Formation energy, effective hole mass, density and effective electron mass of crystals that contain arsenic

Below are formation energy, effective hole mass, density and effective electron mass of 7 crystals that contain arsenic. All values were calculated with LDA using CP2K.

| crystal | formation energy (eV/atom) | hole mass (mₑ) | density (g/cm³) | electron mass (mₑ) |
|---|---|---|---|---|
| Al7As5P2 (R3m) | -0.5329 | 0.28 | 3.428 | 0.34 |
| Al2SbAs (Pmn2_1) | -0.3265 | 0.34 | 4.129 | 0.35 |
| AlGaIn2AsP3 (Amm2) | -0.3322 | 0.16 | 4.490 | 0.09 |
| Al2GaB2As5 (Imm2) | -0.1100 | 0.24 | 4.700 | 0.36 |
| Sc2AlGa4InAs8 (Pm) | -0.4019 | 0.21 | 4.762 | 0.07 |
| Ga2InAs2P (I-4m2) | -0.2869 | 0.06 | 5.230 | 0.03 |
| Cd2As3P (C2) | -0.0338 | 0.18 | 5.704 | 0.22 |

Crystals with a higher formation energy mostly have a higher density as well. Compare Al2SbAs with Sc2AlGa4InAs8: formation energy -0.3265 eV/atom and -0.4019 eV/atom, density 4.129 g/cm³ and 4.762 g/cm³. Here the higher formation energy comes with the lower density. Of all entries, Cd2As3P reaches the highest formation energy (-0.0338 eV/atom), while Al7As5P2 has the lowest (-0.5329 eV/atom).